Calculated density, Drude plasma energy and volume per atom of crystals of space group I4/mmm

Listed are 11 crystals of space group I4/mmm with their density, Drude plasma energy and volume per atom, as calculated with r2SCAN in the unnamed code.

| crystal | density (g/cm³) | Drude plasma energy (eV) | volume per atom (Å³) |
|---|---|---|---|
| CsS2 | 3.071 | 2.32 | 35.51 |
| LaCu2Si2 | 6.282 | 4.97 | 17.03 |
| TiTaAl2 | 7.242 | 4.98 | 16.21 |
| CaRu2P2 | 6.259 | 4.22 | 16.14 |
| CaRh2P2 | 6.571 | 2.97 | 15.56 |
| AgPd3 | 11.468 | 4.85 | 15.46 |
| Ta2CuRu | 14.382 | 5.74 | 15.20 |
| WGe2 | 12.098 | 2.84 | 15.06 |
| TaSi2 | 9.048 | 5.86 | 14.51 |
| HfCo2Si2 | 8.959 | 4.53 | 13.07 |
| Nb2MoCN2 | 8.289 | 7.62 | 10.74 |

The density ranges from 3.071 g/cm³ for CsS2 to 14.382 g/cm³ for Ta2CuRu. In most cases the volume per atom is smaller where the density is higher. Although the density of Ta2CuRu is higher than that of Nb2MoCN2 (14.382 g/cm³ against 8.289 g/cm³), its volume per atom is larger (15.20 Å³ against 10.74 Å³). That Ta2CuRu is denser than Nb2MoCN2 while having the larger volume per atom follows from its mean atomic mass, 131.63 u against 53.63 u.